Using VASP at the HSE06 level, we computed the band gaps of 7 crystals of three elements. The table collects these results. The column with the mean atomic mass comes straight from the formula, not from the calculations.

```
crystal            mean atomic mass (u)  band gap (eV)
HfSiO4 (F-43m)                     45.1           6.36
BaSrO4 (Cmmm)                      48.2           4.15
SbNO (I2_12_12_1)                  50.6           2.60
ZnCdO2 (P-6m2)                     52.4           1.17
CuInS2 (I-42d)                     60.6           1.33
Cd2SeS (I-42d)                     84.0           1.77
Nb6AlIn (Pm-3)                     87.4           0.00
```

Compare the band gap with the mean atomic mass: where the first is larger, the second is usually lower. A counterexample is found in Cd2SeS and ZnCdO2: 1.77 eV against 1.17 eV in band gap, so Cd2SeS has the larger band gap, but 84.0 u against 52.4 u in mean atomic mass, so its mean atomic mass is higher. No crystal in the table exceeds HfSiO4 in band gap (6.36 eV), and none falls below Nb6AlIn (0.00 eV). Among the crystals that contain oxygen, 4 in number, the band gap averages 3.57 eV. The other crystals average 1.03 eV.